### Results for crystals of space group P31m: densities

This table holds calculated values of the densities for 8 crystals of space group P31m, obtained with MACE-MPA-0 in MACE. The mean atomic mass in the table is not a result of the calculations but follows from the formula.

| crystal | density (g/cm³) | mean atomic mass (u) |
|---|---|---|
| Al5GaP6 | 2.59 | 32.5 |
| HfV2Si3C6 | 5.21 | 36.4 |
| Mg2Zn3CdO6 | 4.84 | 37.8 |
| Al2Ga3InSb6 | 4.99 | 92.4 |
| YSc3Ga3In2Sb9 | 6.13 | 97.7 |
| In6Sb3AsP2 | 5.21 | 99.3 |
| Cd2BiPTe6 | 6.38 | 123.0 |
| PtBi2 | 12.48 | 204.3 |

The density and the mean atomic mass largely go together: a higher density usually comes with a higher mean atomic mass. Compared with Al2Ga3InSb6, HfV2Si3C6 has a higher density, 5.21 g/cm³ against 4.99 g/cm³, but a mean atomic mass that is lower, 36.4 u against 92.4 u. What makes Al2Ga3InSb6 less dense than HfV2Si3C6 is the space its atoms occupy, 30.763 Å³ per atom against 11.589 Å³. This more than compensates for their higher mean mass. The density ranges from 2.59 g/cm³ for Al5GaP6 to 12.48 g/cm³ for PtBi2. Whether every crystal in this list can be made remains open, since calculations like these do not address it. Some are known only on paper.